For 11 crystals that contain silicon we calculated the bulk modulus and mean nearest-neighbour distance with PET-OMat-S, running UPET 0.3.1, and the results are summarised below.

| crystal | bulk modulus (GPa) | mean nearest-neighbour distance (Å) |
|---|---|---|
| Si4Ge6SnPb (P1) | 57.07 | 2.455 |
| Mg3ZnSi2 (Pn-3m) | 57.90 | 2.709 |
| Si3Sn5C4 (Pm) | 85.72 | 2.046 |
| Si6PbC (P1) | 85.96 | 2.183 |
| Rh2SiGe (Pmn2_1) | 171.58 | 2.455 |
| TiIrSi2 (Pmc2_1) | 172.87 | 2.412 |
| Co4Si3Ge (Pm) | 175.44 | 2.295 |
| TiPtRuSi2 (I-4m2) | 181.80 | 2.464 |
| Mn2CoNiSi2 (P-6m2) | 183.80 | 2.355 |
| MgTa11Si8 (P4/m) | 189.73 | 2.544 |
| Si3Ge2SnN8 (Cm) | 224.49 | 1.890 |

The values give no clear sign that mean nearest-neighbour distance and bulk modulus are connected in this set.